The ionisation energy and minimum direct gap shown below for 11 films that contain vanadium were calculated with PBE, with every run done in CP2K. The structures were not relaxed with the method used for these calculations. They come from an earlier relaxation with PBEsol.

```json
[
  {"crystal": "LaYV2O8(100)", "crystal structure": "I-4m2", "film": "7.3 Å", "ionisation energy (eV)": 7.148, "minimum direct gap (eV)": 3.30},
  {"crystal": "V2CdO6(010)", "crystal structure": "C2/m", "film": "5.3 Å", "ionisation energy (eV)": 7.006, "minimum direct gap (eV)": 2.15},
  {"crystal": "TaVCdO6(010)", "crystal structure": "Cm", "film": "3.7 Å", "ionisation energy (eV)": 7.514, "minimum direct gap (eV)": 2.70},
  {"crystal": "VGe2Sb(11-20)", "crystal structure": "R3m", "film": "3.6 Å", "ionisation energy (eV)": 4.704, "minimum direct gap (eV)": 0.42},
  {"crystal": "V2O5(010)", "crystal structure": "Pmmn", "film": "11.6 Å", "ionisation energy (eV)": 6.614, "minimum direct gap (eV)": 1.70},
  {"crystal": "Na3VO4(100)", "crystal structure": "I-42m", "film": "7.5 Å", "ionisation energy (eV)": 5.455, "minimum direct gap (eV)": 1.95},
  {"crystal": "VGaC2(11-20)", "crystal structure": "P6_3mc", "film": "8.2 Å", "ionisation energy (eV)": 4.425, "minimum direct gap (eV)": 0.55},
  {"crystal": "VAlC2(11-20)", "crystal structure": "R3m", "film": "6.5 Å", "ionisation energy (eV)": 4.439, "minimum direct gap (eV)": 0.75},
  {"crystal": "V2Cd2O7(110)", "crystal structure": "C2/m", "film": "5.4 Å", "ionisation energy (eV)": 7.281, "minimum direct gap (eV)": 2.68},
  {"crystal": "BiVO4(100)", "crystal structure": "P4/nbm", "film": "8.4 Å", "ionisation energy (eV)": 7.031, "minimum direct gap (eV)": 1.49},
  {"crystal": "Ca2VN3(001)", "crystal structure": "C2/c", "film": "17.2 Å", "ionisation energy (eV)": 4.529, "minimum direct gap (eV)": 1.59}
]
```

There is a general trend for the ionisation energy and the minimum direct gap to rise together, although it does not hold for every crystal. The rule does not hold for every pair. Although BiVO4(100) has the higher ionisation energy (7.031 eV, compared with 5.455 eV for Na3VO4(100)), its minimum direct gap of 1.49 eV is smaller than the 1.95 eV of Na3VO4(100). The largest minimum direct gap in the table, 3.30 eV, is found for LaYV2O8(100). At the other end, VGe2Sb(11-20) has the smallest minimum direct gap, 0.42 eV.